## Crystals that contain boron and their calculated formation energy and effective electron mass

We take 12 crystals that contain boron and compare their formation energy and effective electron mass, calculated with r2SCAN+D3(BJ) using VASP 6.6.1.

| crystal | formation energy (eV/atom) | electron mass (mₑ) |
|---|---|---|
| AlB7As8 (Fmm2) | 0.39 | 0.30 |
| GaB7P8 (Pmm2) | 0.08 | 0.34 |
| GaBN2 (P-6m2) | 0.01 | 0.63 |
| B2PN (Amm2) | -0.30 | 0.48 |
| B2PN (Cmm2) | -0.32 | 0.42 |
| Al2B2P3N (Fmm2) | -0.40 | 0.36 |
| GaBN2 (Pmm2) | -0.57 | 0.47 |
| AlGaBN3 (Cm) | -0.73 | 0.62 |
| Al3B3PN5 (Cm) | -0.78 | 0.76 |
| GaB3N4 (C2/m) | -0.82 | 0.69 |
| B4PN3 (R-3m) | -0.84 | 0.70 |
| AlB7N8 (Cm) | -1.26 | 1.47 |

As the formation energy goes up, the effective electron mass mostly goes down. GaBN2 (P-6m2) breaks this: its formation energy is higher than that of Al2B2P3N, 0.01 eV/atom against -0.40 eV/atom, yet its effective electron mass is larger, 0.63 mₑ against 0.36 mₑ. AlB7N8 has the largest effective electron mass in the table, 1.47 mₑ, while AlB7As8 has the smallest, 0.30 mₑ.